Values of Poisson's ratio, refractive index and bulk modulus for 8 crystals that contain zinc follow. They were calculated with PBEsol in VASP.

\begin{tabular}{lrrrr}
\hline
crystal & structure & Poisson's ratio & long-wavelength refractive index & bulk modulus (GPa) \\
\hline
Mg4ZnO5 & I4/m & 0.22 & 1.881 & 165.95 \\
Mg2ZnCdO4 & Pm & 0.37 & 2.014 & 120.81 \\
Mg3ZnSi4O12 & C2 & 0.27 & 1.713 & 102.12 \\
Zn3CdF8 & C2/m & 0.36 & 1.613 & 98.21 \\
Mg2Zn3SeS4 & R3m & 0.34 & 2.339 & 66.52 \\
Mg2Zn2SeS3 & P3m1 & 0.34 & 2.297 & 63.98 \\
Mg2ZnHgS4 & I-42m & 0.35 & 2.384 & 63.23 \\
MgZn2Al3Sb3Te3 & Cm & 0.29 & 3.144 & 48.92 \\
\hline
\end{tabular}

In most cases a crystal with a higher refractive index has a lower bulk modulus. Compared with Zn3CdF8, Mg4ZnO5 has the higher refractive index (1.881 against 1.613), yet its bulk modulus of 165.95 GPa is higher than the 98.21 GPa of Zn3CdF8. Of all entries, MgZn2Al3Sb3Te3 has the highest refractive index and Zn3CdF8 the lowest refractive index, at 3.144 and 1.613.